For 13 mercury-doped crystals, the following table gives the maximum gap near the Fermi level, substitution energy and change in volume per atom as calculated with r2SCAN in VASP.

```
crystal     crystal structure                      defect  max. gap near the Fermi level (eV)  substitution energy (eV)  change in volume (%)
InAgS2                  I-42d  Hg-doped, cell of 32 atoms                                0.58                      1.04                  1.64
CdSe                 wurtzite  Hg-doped, cell of 36 atoms                                0.97                      1.06                  0.15
MgCd2S3                P6_3mc  Hg-doped, cell of 36 atoms                                1.92                      1.24                  0.15
ZnBeSi2As4                I-4  Hg-doped, cell of 32 atoms                                1.36                      1.25                  1.52
MgGa2SnAs4              I-42m  Hg-doped, cell of 40 atoms                                0.68                      1.61                  0.99
AlAgTe2                 I-42d  Hg-doped, cell of 32 atoms                                1.49                      1.66                  1.00
AlCdAsSe                  R3m  Hg-doped, cell of 28 atoms                                1.31                      2.44                  1.74
YScInN3                  P3m1  Hg-doped, cell of 24 atoms                                1.27                      3.54                  1.03
ScAlInN3                 P3m1  Hg-doped, cell of 36 atoms                                0.95                      3.79                  0.53
AlAgS2                  I-42d  Hg-doped, cell of 32 atoms                                2.10                      3.98                  1.95
Ga5InN6                  P3m1  Hg-doped, cell of 36 atoms                                1.03                      4.94                  2.11
Al2GaInN4               P-42m  Hg-doped, cell of 32 atoms                                1.32                      6.81                  3.08
BN                zinc blende  Hg-doped, cell of 54 atoms                                3.62                     15.26                  5.78
```

For the crystals that contain nitrogen, 5 in number, the mean change in volume per atom is 2.51 %, while the remaining crystals average 1.14 %. The substitution energy and the change in volume per atom largely go together: a higher substitution energy usually comes with a larger change in volume per atom. Compared with Hg-doped InAgS2, Hg-doped ScAlInN3 has a higher substitution energy, 3.79 eV against 1.04 eV, but a change in volume per atom that is smaller, 0.53 % against 1.64 %.